This table covers 11 films with (11-20) faces. The columns give density of states near the Fermi level and work function, calculated with PW91 in SIESTA 5.4.2. These calculations start from structures relaxed with another method, PBEsol.

<table>
<tr><th>crystal</th><th>crystal structure</th><th>film</th><th>DOS within 0.2 eV of the Fermi level (states/eV per atom)</th><th>work function (eV)</th></tr>
<tr><td>ZrTiC(11-20)</td><td>R3m</td><td>8.0 Å</td><td>0.887</td><td>2.423</td></tr>
<tr><td>TaNbN(11-20)</td><td>P3m1</td><td>6.2 Å</td><td>0.708</td><td>3.103</td></tr>
<tr><td>ZrV2CN2(11-20)</td><td>P3m1</td><td>6.1 Å</td><td>0.498</td><td>3.238</td></tr>
<tr><td>NbN(11-20)</td><td>WC type</td><td>7.3 Å</td><td>0.541</td><td>3.674</td></tr>
<tr><td>TaN(11-20)</td><td>WC type</td><td>7.3 Å</td><td>0.517</td><td>4.042</td></tr>
<tr><td>IrMo(11-20)</td><td>WC type</td><td>6.9 Å</td><td>1.108</td><td>4.080</td></tr>
<tr><td>Fe2Ni2AsP(11-20)</td><td>R-3m</td><td>5.6 Å</td><td>0.848</td><td>4.148</td></tr>
<tr><td>WN(11-20)</td><td>WC type</td><td>7.1 Å</td><td>0.606</td><td>4.256</td></tr>
<tr><td>Fe2TeSe(11-20)</td><td>P-6m2</td><td>5.8 Å</td><td>1.013</td><td>4.507</td></tr>
<tr><td>CoPtO2(11-20)</td><td>R-3m</td><td>4.2 Å</td><td>0.873</td><td>4.591</td></tr>
<tr><td>PtTeSe(11-20)</td><td>P3m1</td><td>5.9 Å</td><td>0.314</td><td>5.103</td></tr>
</table>

In this table, the work function does not follow the density of states near the Fermi level in any clear way.